Listed are 12 crystals that contain lead with their density, minimum direct gap, minimum optical phonon frequency and mean nearest-neighbour distance, as calculated with PBE in GPAW 26.7.0.

| crystal | structure | density (g/cm³) | minimum direct gap (eV) | min. optical phonon at Γ (cm⁻¹) | mean nearest-neighbour distance (Å) |
|---|---|---|---|---|---|
| Sr2HfPbO6 | Fm-3m | 7.318 | 2.418 | −181.5 | 2.256 |
| PbTiO3 | cubic perovskite | 8.050 | 1.645 | −178.3 | 2.149 |
| SrSn2PbO6 | Fm-3m | 7.524 | 1.154 | −174.7 | 2.224 |
| BaSrSnPbO6 | I-4 | 7.183 | 0.537 | −87.3 | 2.221 |
| Ba2HfPbO6 | Fm-3m | 8.075 | 2.059 | −82.8 | 2.284 |
| Pb2SeS | Pmm2 | 7.600 | 0.427 | −36.0 | 2.968 |
| Pb2TeSe | R-3m | 7.947 | 0.586 | 22.1 | 3.157 |
| CdPbSe2 | P-4m2 | 5.675 | 1.136 | 33.5 | 2.772 |
| CdPbSe2 | R-3m | 7.469 | 0.727 | 47.7 | 2.937 |
| SrZr2PbO6 | Pmm2 | 6.465 | 3.361 | 48.8 | 2.155 |
| PbCO3 | R3m | 6.381 | 3.380 | 55.2 | 1.550 |
| NbCoPb | half-Heusler | 10.756 | 1.301 | 173.4 | 2.621 |

Density and minimum optical phonon frequency are not clearly related in these crystals. In the table, negative phonon frequencies denote imaginary frequencies, which indicate that the structure is not stable in this form.